Each row is one of 15 films that contain sulfur, with its calculated band gap, electron affinity and ionisation energy. The method was HSE03, and the program was VASP. Before these calculations, each structure was relaxed with PBEsol.

```
crystal           crystal structure    film  band gap (eV)  electron affinity (eV)  ionisation energy (eV)
CaS(110)                  rock salt  10.0 Å            2.8                   2.003                     4.8
Pb3SeS2(10-10)                P-3m1  14.6 Å            1.1                   3.872                     5.0
Ge2SnSe2S(11-20)               P3m1   4.0 Å            1.4                   3.668                     5.1
Bi2SO2(100)                  I4/mmm   7.6 Å            2.3                   3.069                     5.3
SnS(010)                       Pnma   8.0 Å            1.5                   3.920                     5.4
Cu2SnS3(010)                     Cc  17.1 Å            0.7                   4.824                     5.5
Be3CdSeS3(11-20)                R3m   9.0 Å            2.5                   3.366                     5.8
MgHg2SeS2(100)                I-4m2   6.3 Å            1.7                   4.127                     5.8
CdHgSeS(11-20)                  R3m   8.5 Å            1.7                   4.356                     6.1
Zn3BeSeS3(11-20)               P3m1   9.4 Å            3.4                   2.849                     6.3
TiSnS4(110)                    Imma   5.0 Å            1.4                   5.042                     6.4
CdZnS2(11-20)                  P3m1   5.9 Å            3.2                   3.437                     6.6
TiS2(110)                     I-42d   9.5 Å            1.9                   5.003                     6.9
LiAlS2(11-20)                  P3m1   5.6 Å            3.7                   3.176                     6.9
ThS2(001)                      Pnma   8.6 Å            3.7                   3.485                     7.2
```

Averaged over the 4 crystals that contain tin, the band gap is 1.2 eV. Over all other crystals it is 2.5 eV. Sort the rows by band gap, and the electron affinity mostly falls. Exceptions exist. Take TiS2(110): its band gap, 1.9 eV, is larger than that of Pb3SeS2(10-10), 1.1 eV. Yet its electron affinity, 5.003 eV, is larger than that of Pb3SeS2(10-10), 3.872 eV. ThS2(001) and Bi2SO2(100) are another exception. ThS2(001) has the larger band gap, 3.7 eV against 2.3 eV. Yet its electron affinity is larger, 3.485 eV against 3.069 eV.